## Fermi velocity and density of states near the Fermi level of crystals of two elements

The values in the following table are the Fermi velocity and density of states near the Fermi level of 18 crystals of two elements. I obtained them from LDA calculations carried out in GPAW 26.7.0. The structures used here had been relaxed beforehand with PBEsol, not with the method of the calculations themselves. I did not calculate the mean atomic mass: it follows from the formula alone.

| crystal | mean Fermi velocity (×10⁵ m/s) | mean atomic mass (u) | DOS within 0.2 eV of the Fermi level (states/eV per atom) |
|---|---|---|---|
| AlSb (P4/mmm) | 12.7 | 74 | 0.5 |
| Al2Cd (Immm) | 12.6 | 55 | 0.4 |
| InSb (I-4m2) | 12.0 | 118 | 0.4 |
| PtSe (rock salt) | 10.9 | 137 | 0.5 |
| LiAu3 (Cu3Au type) | 9.2 | 149 | 0.3 |
| PdBi (NiAs type) | 8.5 | 158 | 0.5 |
| NbB2 (P6/mmm) | 8.3 | 38 | 0.3 |
| HfRu (CsCl type) | 7.1 | 140 | 0.2 |
| NbMo3 (P2/m) | 7.0 | 95 | 0.5 |
| SnS (P4_2/mmc) | 5.1 | 75 | 0.5 |
| AlRh (P3m1) | 4.6 | 65 | 0.7 |
| TiNb (Cmmm) | 3.8 | 70 | 1.6 |
| CoSi (P6_3/mmc) | 3.5 | 44 | 0.8 |
| TiTa3 (Cmmm) | 3.5 | 148 | 1.6 |
| TiCo (CsCl type) | 3.2 | 53 | 1.4 |
| ZrHf (WC type) | 3.1 | 135 | 0.9 |
| MnFe (CsCl type) | 3.0 | 55 | 1.2 |
| CoAg (Cmmm) | 2.9 | 83 | 1.3 |

A mean density of states near the Fermi level of 1.5 states/eV per atom for the 3 crystals that contain titanium stands against a mean of 0.6 states/eV per atom for all others. On the whole, the Fermi velocity is lower where the density of states near the Fermi level is higher.

The tendency does not hold for AlSb and HfRu: with 0.5 states/eV per atom the density of states near the Fermi level of AlSb is higher than the 0.2 states/eV per atom of HfRu, while the Fermi velocity of AlSb, 12.7 ×10⁵ m/s, is higher than that of HfRu, 7.1 ×10⁵ m/s. TiNb and ZrHf depart from the tendency as well. Although TiNb has the higher density of states near the Fermi level of the two (1.6 states/eV per atom versus 0.9 states/eV per atom), its Fermi velocity (3.8 ×10⁵ m/s) is higher than that of ZrHf (3.1 ×10⁵ m/s).